Table of maximum atomic spin moment and gap between filled and empty levels for point defects in crystals that contain oxygen

Each row of the table is one of 9 point defects in crystals that contain oxygen. The columns give maximum atomic spin moment and gap between filled and empty levels, calculated with B3LYP and the unnamed program. Before these calculations, all structures had been relaxed with PBEsol.

```
crystal     crystal structure                            defect  max. spin moment of an atom (μB)  gap between filled and empty levels (eV)
Si3GeO8                  Immm        Bi-doped, cell of 48 atoms                              0.16                                      1.31
Na4SnO4                   P-1      Sn vacancy, cell of 35 atoms                              0.89                                      2.50
LaYAl2O6                  R32      Al vacancy, cell of 39 atoms                              0.50                                      1.32
Fe2TeSO8F2                 C2        Ni-doped, cell of 28 atoms                              3.99                                      2.66
Mg5ZnO6                  Amm2        Au-doped, cell of 48 atoms                              0.44                                      2.20
LuV4AgO12                 P-1  V interstitial, cell of 37 atoms                              0.85                                      1.47
BaSrZrTiO6             P4_2/m         V-doped, cell of 40 atoms                              0.76                                      3.03
InGaZnO4                  R3m        Cd-doped, cell of 28 atoms                              0.40                                      0.66
ScInSi2O7                  C2        Zn-doped, cell of 44 atoms                              0.19                                      0.65
```

- Look at the column for the gap between filled and empty levels. Its largest entry, 3.03 eV, is that of V-doped BaSrZrTiO6. Its smallest entry, 0.65 eV, is that of Zn-doped ScInSi2O7.
- The maximum atomic spin moment and the gap between filled and empty levels go roughly hand in hand here. A larger maximum atomic spin moment generally comes with a larger gap between filled and empty levels.
- The Sn vacancy in Na4SnO4 and V-doped BaSrZrTiO6 run against this tendency. Although the Sn vacancy in Na4SnO4 has the larger maximum atomic spin moment (0.89 μB, compared with 0.76 μB for V-doped BaSrZrTiO6), its gap between filled and empty levels of 2.50 eV is smaller than the 3.03 eV of V-doped BaSrZrTiO6.